## Calculated energy above the bulk, mean nearest-neighbour distance and layer spacing of sheets that contain zirconium

The values in the table below are the energy above the bulk, mean nearest-neighbour distance and layer spacing of 11 sheets that contain zirconium, calculated with PET-OMat-S+D3(BJ) using UPET.

```
crystal        form  energy above the bulk (J/m²)  mean nearest-neighbour distance (Å)  layer spacing (Å)
ZrBrN      3 layers                         0.317                                 2.39               9.74
ZrSe2      2 layers                         0.471                                 2.69               6.05
ZrHfSe4    3 layers                         0.467                                 2.67               6.06
ZrSnN2Cl2  2 layers                         0.238                                 2.31               9.44
ZrHf2S6    2 layers                         0.432                                 2.54               5.74
ZrHfSe2S2  2 layers                         0.437                                 2.59               5.92
Zr2Se3S3   2 layers                         0.385                                 2.42               8.96
ZrHfS4     2 layers                         0.434                                 2.54               5.74
ZrSn2S6    2 layers                         0.348                                 2.57               5.82
ZrHfS6     2 layers                         0.390                                 2.33               8.78
ZrSn3Se8   2 layers                         0.390                                 2.71               6.02
```

The energy above the bulk follows the mean nearest-neighbour distance fairly well, in the sense that crystals whose mean nearest-neighbour distance is larger mostly have a higher energy above the bulk too. An example that does not follow the pattern is ZrSn3Se8, whose mean nearest-neighbour distance of 2.71 Å exceeds the 2.59 Å of ZrHfSe2S2, while the energy above the bulk of ZrSn3Se8 (0.390 J/m²) is lower than that of ZrHfSe2S2 (0.437 J/m²). The highest energy above the bulk belongs to ZrSe2 and the lowest energy above the bulk belongs to ZrSnN2Cl2, with values of 0.471 J/m² and 0.238 J/m².